### How crystals that contain copper compare in static permittivity and volume per atom

For 14 crystals that contain copper, we calculate the static permittivity and volume per atom with r2SCAN, running the calculations in the unnamed code, and collect the results in the table below. The formula alone fixes the mean atomic mass, so this column is not a computed result.

| crystal | static relative permittivity | volume per atom (Å³) | mean atomic mass (u) |
|---|---|---|---|
| Mg2AlCuTe4 (I-42m) | 8.5 | 30.50 | 81 |
| Zn2AlCuTe4 (I-42m) | 10.4 | 27.97 | 91 |
| GaCuSiSe4 (I-4) | 9.8 | 23.27 | 68 |
| Al3CuAs2Se2 (P-4m2) | 9.6 | 22.24 | 57 |
| TaCu3Se3S (R3m) | 6.7 | 22.22 | 80 |
| AlCuSe2 (P6_3/mmc) | 9.9 | 21.96 | 62 |
| Ba2CuAgO3 (Cm) | 10.4 | 21.93 | 71 |
| Ba2Cu2O3 (C2/m) | 10.0 | 21.11 | 64 |
| TaCu3S4 (P-43m) | 6.1 | 20.72 | 62 |
| Al2Cu2TeS3 (C2) | 8.8 | 20.36 | 51 |
| MgCu2SiSe2S2 (Fmm2) | 8.8 | 20.16 | 50 |
| AlGaCu2S4 (I-4) | 8.8 | 18.47 | 44 |
| YCuO2 (P6_3/mmc) | 10.3 | 15.31 | 46 |
| YIn2Cu3O6 (C2/m) | 9.5 | 14.24 | 50 |

We find no obvious pattern linking the mean atomic mass to the static permittivity across the table. Similar mean atomic masses do not guarantee similar static permittivities. Mg2AlCuTe4 has 81 u and 8.5, while TaCu3Se3S has 80 u and 6.7.